The table lists 12 crystals of the Cu3Au type together with their density, elastic constant C12 and lattice parameter a. All values were calculated with MACE-MPA-0 in MACE.

```
crystal  density (g/cm³)  C12 (GPa)   a (Å)
SrCa3              1.899         14  5.6645
Cs3Sr              2.102          3  7.2694
Al3Ni              4.205         85  3.8061
ScGa3              6.007         59  4.1262
Ti3Pd              6.352        129  4.0282
La3In              6.749         25  5.0758
TiNi3              7.907        150  3.6096
FeNi3              8.627        164  3.5474
ZnNi3              8.742        140  3.5795
NbNi3              8.851        152  3.6955
Ni3Sn              9.491        132  3.7223
HfIr3             20.004        201  3.9724
```

Sorting the rows by elastic constant C12 reveals a pattern. Crystals whose elastic constant C12 is higher tend to have a density that is higher, though not in every case. Not every pair fits. Compare FeNi3 (elastic constant C12 164 GPa, density 8.627 g/cm³) with Ni3Sn (elastic constant C12 132 GPa, density 9.491 g/cm³). The elastic constant C12 is higher for FeNi3, and yet the density is lower. Another exception is Al3Ni compared with La3In. Al3Ni has the higher elastic constant C12, 85 GPa against 25 GPa. Yet its density is lower, 4.205 g/cm³ compared with 6.749 g/cm³. Of all the crystals here, HfIr3 has the highest density, with 20.004 g/cm³. The lowest density is found for SrCa3, with 1.899 g/cm³.